Calculated values, PBE in VASP: bulk modulus, volume per atom and band gap for 9 crystals that contain lithium, one row per crystal. Keep in mind that PBE band gaps generally come out below the measured ones. PBE usually gives volumes slightly larger than measured, so these densities are likely a bit too low.

```
crystal	structure	bulk modulus (GPa)	volume per atom (Å³)	band gap (eV)
Cs2LiLaCl6	Fm-3m	18	31.855	4.6
Li4ZnCdCl8	F-43m	30	21.339	3.8
Li2TaNbO6	Amm2	69	14.368	3.4
LiScO2	P-6m2	130	11.622	3.0
Li7Au2N3	R-3m	67	11.795	0.2
Li2AlIn	Heusler	37	17.492	0.0
Li3Ag	Fm-3m	26	16.742	0.0
LiCo3C	Pm-3m	183	10.308	0.0
CaLi2Si	P4/mmm	29	20.870	0.0
```

The bulk modulus and the volume per atom tend to move in opposite directions in this table, although a few rows break the pattern. I note Li4ZnCdCl8 as an exception. Against Li3Ag, it has the higher bulk modulus (30 GPa against 26 GPa), while its volume per atom is larger (21.339 Å³ against 16.742 Å³). LiCo3C has the highest bulk modulus in the table (183 GPa), and Cs2LiLaCl6 has the lowest bulk modulus (18 GPa).